# Table of density and volume per atom for elemental crystals

For 16 elemental crystals, the density and volume per atom were computed with PBE+SOC, using VASP. The results are given in the table.

```
crystal	structure	density (g/cm³)	volume per atom (Å³)
Cs	bcc	1.80	122.5
Ni	bcc	8.88	11.0
Sb	Pm-3m	6.73	30.1
Au	Pm-3m	15.92	20.5
Ti	bcc	4.62	17.2
In	bcc	6.88	27.7
Bi	diamond	6.92	50.1
Y	fcc	4.56	32.4
Rb	hcp	1.56	91.2
Ge	Pm-3m	6.06	19.9
Ag	fcc	10.11	17.7
Au	diamond	11.38	28.7
B	R-3m	2.48	7.2
Be	fcc	1.90	7.9
As	diamond	4.36	28.6
Y	hcp	4.50	32.8
```

The density ranges from 1.56 g/cm³ for Rb to 15.92 g/cm³ for Au (Pm-3m). We see no clear trend connecting the volume per atom to the density here. Density is the mean atomic mass divided by the volume per atom. With the mass in u and the volume in Å³, multiplying the quotient by 1.6605 gives the density in g/cm³.